Computed bulk modulus, maximum zone-centre phonon frequency without LO shift and formation energy in crystals of space group P-4m2

We calculated the bulk modulus, maximum zone-centre phonon frequency without LO shift and formation energy of 8 crystals of space group P-4m2 with PBEsol in the unnamed plane-wave code and give the results in the table. The mean atomic mass is read off the formula, so it does not depend on the calculations.

```
crystal     mean atomic mass (u)  bulk modulus (GPa)  max. phonon at Γ, no LO shift (cm⁻¹)  formation energy (eV/atom)
InBP2                      46.89              100.78                                   637                        0.05
VAlN2                      26.48              177.40                                   615                       -0.97
GePb4C3                   117.18               69.87                                   492                        1.25
VAl2Mo5                    73.08              230.81                                   368                       -0.25
Ni2AsBr                    68.05               81.81                                   326                        0.00
TaPt2Mo5                  131.36              276.85                                   292                       -0.19
Ta2AgSb3                  139.17              135.93                                   208                        0.00
In2Au2SnSb                144.01               74.52                                   138                       -0.15
```

Sorting by formation energy roughly sorts by bulk modulus as well, but in the opposite direction. This does not hold for InBP2 against In2Au2SnSb. With 0.05 eV/atom its formation energy is higher than the -0.15 eV/atom of In2Au2SnSb, but its bulk modulus is higher: 100.78 GPa compared with 74.52 GPa. Of the crystals in the table, TaPt2Mo5 has the highest bulk modulus, 276.85 GPa, and GePb4C3 the lowest, 69.87 GPa.